Below are the calculated minimum direct gap and effective hole mass of 16 crystals that contain titanium. The calculations used SCAN as implemented in VASP. The geometries of the crystals come from an earlier relaxation with PBEsol. The mean atomic mass depends only on the formula of a crystal and is therefore not part of the calculated results.

\begin{tabular}{lrrrr}
\hline
crystal & structure & minimum direct gap (eV) & hole mass (mₑ) & mean atomic mass (u) \\
\hline
Hf2TiO6 & P-3m1 & 2.365 & 0.696 & 55.6 \\
ZrTiPb2O6 & I4mm & 3.034 & 0.520 & 64.9 \\
TiSnPb2O6 & P4mm & 2.453 & 0.684 & 67.7 \\
HfTi3O8 & P2 & 3.151 & 1.488 & 37.5 \\
HfTiPb2O6 & P4/mmm & 2.023 & 0.454 & 73.7 \\
BaTiCO & P3m1 & 1.483 & 2.116 & 53.3 \\
HfTiPb2O6 & P4mm & 3.191 & 0.540 & 73.7 \\
ZrTiPb2O6 & P4/mmm & 2.062 & 0.456 & 64.9 \\
BaCaTi2O6 & P4mm & 2.713 & 1.408 & 36.9 \\
Mg2TiO4 & P-3m1 & 4.937 & 2.585 & 22.9 \\
TiO2 & fluorite & 2.294 & 0.568 & 26.6 \\
Ti2Si3C5 & R3m & 1.650 & 0.723 & 24.0 \\
TiSi4C5 & P3m1 & 1.783 & 0.709 & 22.0 \\
HfTiPb2O6 & I4mm & 3.011 & 0.526 & 73.7 \\
TiSiC2 & R3m & 1.662 & 1.367 & 25.0 \\
KTiBiO4 & P4/nmm & 2.806 & 0.950 & 51.4 \\
\hline
\end{tabular}

In minimum direct gap, the table spans from BaTiCO, at 1.483 eV, up to Mg2TiO4, at 4.937 eV. Sorting the crystals by mean atomic mass does not bring any clear order into their minimum direct gaps. Separating the table into crystals that contain carbon and those that do not gives mean minimum direct gaps of 1.644 eV for the 4 in the first group and 2.837 eV for the rest.